Gold-doped crystals: density of states near the Fermi level, change in volume per atom and substitution energy

The table lists density of states near the Fermi level, change in volume per atom and substitution energy for 12 gold-doped crystals, calculated with r2SCAN in the unnamed plane-wave code.

| crystal | crystal structure | defect | DOS within 0.4 eV of the Fermi level (states/eV per atom) | change in volume (%) | substitution energy (eV) |
|---|---|---|---|---|---|
| AgPt3 | Cu3Au type | Au-doped, cell of 32 atoms | 0.80 | 0.47 | 0.186 |
| V3Pd | Pm-3n | Au-doped, cell of 32 atoms | 1.28 | 0.48 | 0.305 |
| CuPt7 | Fm-3m | Au-doped, cell of 32 atoms | 1.10 | 0.48 | 0.538 |
| LaGa2PtIr | Cmme | Au-doped, cell of 30 atoms | 0.48 | 0.58 | 0.930 |
| Cu3Pd | Cu3Au type | Au-doped, cell of 32 atoms | 0.31 | 0.59 | 0.104 |
| Zr5CuPb3 | P6_3/mcm | Au-doped, cell of 36 atoms | 0.72 | 0.83 | -0.566 |
| LiPd2Sn | Heusler | Au-doped, cell of 32 atoms | 0.39 | 1.17 | 1.058 |
| MoN | P6_3/mmc | Au-doped, cell of 32 atoms | 0.42 | 2.08 | 5.592 |
| Al2Ni3Cu3 | P-4m2 | Au-doped, cell of 32 atoms | 0.36 | 2.19 | 0.583 |
| Al3NiCuPt | R3m | Au-doped, cell of 24 atoms | 0.44 | 2.24 | -0.098 |
| Co2PdPtSi4 | Pm | Au-doped, cell of 32 atoms | 0.24 | 2.25 | 1.674 |
| Co3NiSi4 | R3 | Au-doped, cell of 32 atoms | 0.35 | 2.79 | 3.115 |

The density of states near the Fermi level is highest for Au-doped V3Pd, at 1.28 states/eV per atom, and lowest for Au-doped Co2PdPtSi4, at 0.24 states/eV per atom. The density of states near the Fermi level and the change in volume per atom largely run against each other: a higher density of states near the Fermi level usually comes with a smaller change in volume per atom. An exception: the density of states near the Fermi level of Au-doped Al3NiCuPt is higher than that of Au-doped Cu3Pd (0.44 states/eV per atom against 0.31 states/eV per atom), whereas its change in volume per atom is larger (2.24 % against 0.59 %). Defect energies are for neutral defects, with atoms exchanged with the pure elements.